**Table of crystals that contain sodium: volume per atom and density**

Below, the volume per atom and density of 12 crystals that contain sodium are shown. These values were obtained from PET-MAD-S 1.6 calculations in UPET 0.3.1. The mean atomic mass was not calculated here. It is given by the chemical formula alone.

```
crystal    structure  mean atomic mass (u)  volume per atom (Å³)  density (g/cm³)
NaPN2          I-42d                  20.5                10.695            3.182
NaLaTi2O6     P4/mmm                  35.4                11.649            5.041
NaNbO3           R3m                  32.8                12.438            4.376
NaNbO3          Amm2                  32.8                12.447            4.373
Na4CrSO8        Amm2                  21.7                12.886            2.798
NaLiP2F12       R-3m                  20.0                13.239            2.507
NaSbF6           R-3                  32.3                14.756            3.640
Na2CuCl3       P-3m1                  36.0                19.850            3.010
NaCl       NiAs type                  29.2                22.521            2.155
Na2Ag2TeS       P4mm                  70.2                22.739            5.128
Na2AgSn     P6_3/mmc                  68.1                25.697            4.403
Na2Li          P-3m1                  17.6                32.554            0.900
```

In this table, no clear relation is seen between volume per atom and density. To obtain the density, the mean atomic mass is divided by the volume per atom. In units of u and Å³, this quotient is multiplied by 1.6605, and the density is then given in g/cm³.